# Films with (100) faces and their band gap and ionisation energy

I ran 6 films with (100) faces through the unnamed code at the r2SCAN+D3(BJ) level. The table gives their band gap and ionisation energy. All crystal structures come from an earlier relaxation with r2SCAN.

```
crystal,crystal structure,film,band gap (eV),ionisation energy (eV)
BaLi2GeS4(100),I-42m,13.4 Å,2.6,6.4
SrBiClO2(100),Cmcm,8.5 Å,2.1,6.0
Cd3SeS2(100),Imm2,8.4 Å,2.0,6.2
Sr2GaSbO6(100),I4/m,8.3 Å,1.7,6.2
SrBiIO2(100),Cmcm,8.8 Å,1.4,5.7
In5Sb2P3(100),Imm2,6.5 Å,0.8,5.2
```

Of all these crystals, BaLi2GeS4(100) has the highest ionisation energy and In5Sb2P3(100) the lowest. The values are 6.4 eV and 5.2 eV. If you sort by band gap, the ionisation energy mostly rises along with it. A larger band gap tends to mean a higher ionisation energy. The trend breaks for SrBiClO2(100) and Sr2GaSbO6(100). Their band gaps are 2.1 eV and 1.7 eV, their ionisation energies 6.0 eV and 6.2 eV. So SrBiClO2(100) has the larger band gap but a lower ionisation energy.